Debye temperature and shear modulus of crystals that contain titanium

For 9 crystals that contain titanium, the Debye temperature and shear modulus were calculated with MACE-MPA-0 using MACE and are given below.

```
crystal     structure  elastic Debye temperature (K)  shear modulus (GPa)
Sr2TiIrS6        I4/m                         300.88                 29.7
TiO2            Fd-3m                         305.45                 12.3
MgTiS3             P1                         379.91                 27.4
TiNi3Si3Ge         Pm                         404.54                 48.7
Ba2HfTiO6       Fm-3m                         506.82                 96.8
SrTi2PbO6        Cmcm                         522.16                 86.3
TiV7O16            P1                         577.85                 61.7
ZrHfTi2N4        P2/m                         594.81                126.8
Ti2NbAl9         C2/m                         657.20                 95.3
```

Values of Debye temperature extend from 300.88 K, calculated for Sr2TiIrS6, up to 657.20 K, calculated for Ti2NbAl9. A higher Debye temperature is in general accompanied by a higher shear modulus. An exception is formed by TiV7O16 and Ba2HfTiO6: TiV7O16 has the higher Debye temperature (577.85 K against 506.82 K), yet its shear modulus is lower (61.7 GPa against 96.8 GPa).